Crystals of three elements: maximum zone-centre phonon frequency without LO shift and formation energy

For 18 crystals of three elements, maximum zone-centre phonon frequency without LO shift and formation energy were calculated with MACE-MPA-0 using MACE. The results are listed below.

```
crystal,structure,"max. phonon at Γ, no LO shift (cm⁻¹)",formation energy (eV/atom)
MnFeB8,P2/m,829.73,-0.27
RbIO4,F-43m,807.33,-0.83
ZrTi4N5,I4/m,588.91,-1.73
Na5In3O4,Cm,578.44,-1.03
Ta3V3N4,P4mm,571.27,-0.97
Nb2AlC,P6_3/mmc,536.89,-0.57
Mg3Sn2O5,Immm,520.02,-2.16
Zn4CdO5,Cm,510.99,-1.47
TiTaN,P4/nmm,473.63,-0.85
TiNb3N4,Pm-3m,450.90,-1.14
PdPtSi2,Pmc2_1,347.87,-0.62
Ni3Se2S,Cmcm,327.41,-0.24
Al8Cu3Ag,C222,309.80,-0.09
Mn2Co3Pt3,P-4m2,235.37,-0.20
Co2CuRu,P-6m2,231.21,0.20
PdPtS2,P-3m1,218.79,-0.08
MgAuPb8,C222,195.80,0.02
In8AgAu,C222,132.20,-0.06
```

The table shows a tendency for maximum zone-centre phonon frequency without LO shift to be lower where formation energy is higher. MnFeB8 and Zn4CdO5 run against this tendency. MnFeB8 has the higher formation energy, -0.27 eV/atom against -1.47 eV/atom, yet its maximum zone-centre phonon frequency without LO shift is higher: 829.73 cm⁻¹ against 510.99 cm⁻¹. MnFeB8 has the highest maximum zone-centre phonon frequency without LO shift, 829.73 cm⁻¹, and In8AgAu the lowest, 132.20 cm⁻¹.